Maximum zone-centre phonon frequency without LO shift, elastic constant C13 and density of crystals of four elements

Below you'll find 10 crystals of four elements with their maximum zone-centre phonon frequency without LO shift, elastic constant C13 and density. These are calculated values. The method was PET-OMat-S, run in UPET 0.3.1.

```
crystal      structure  max. phonon at Γ, no LO shift (cm⁻¹)  C13 (GPa)  density (g/cm³)
K3NaCuCl6         R-3m                                204.07       6.80            2.131
Cu2PbAsP          P4mm                                237.34      46.42            6.894
Zn2HgSe2S        I-4m2                                263.54      45.05            5.868
Mg2Zn2HgTe5        R3m                                273.00      22.83            5.125
Ti4NiPt3Ge4        R3m                                301.79      95.84            9.028
CrFePt2P2        P-62m                                410.97     129.04           10.979
CaFeSbF         P4/nmm                                423.38      80.28            5.405
BaSrMn2O6        P-6m2                                651.59      25.48            5.199
GaCu4AsO8        I-4m2                                687.55      58.81            5.385
Sc2Fe3Ru3C2      P-4m2                                690.21      77.01            7.767
```

Crystals with a higher elastic constant C13 mostly have a higher density as well. It is a tendency, not a strict rule. CaFeSbF is one case that doesn't fit. Its elastic constant C13 of 80.28 GPa is higher than the 46.42 GPa of Cu2PbAsP. Its density of 5.405 g/cm³ is lower than the 6.894 g/cm³ of Cu2PbAsP. The mean elastic constant C13 is 95.44 GPa for the 3 crystals that contain iron. It is 43.03 GPa for all others. For elastic constant C13, CrFePt2P2 is at the top with 129.04 GPa. K3NaCuCl6 is at the bottom with 6.80 GPa.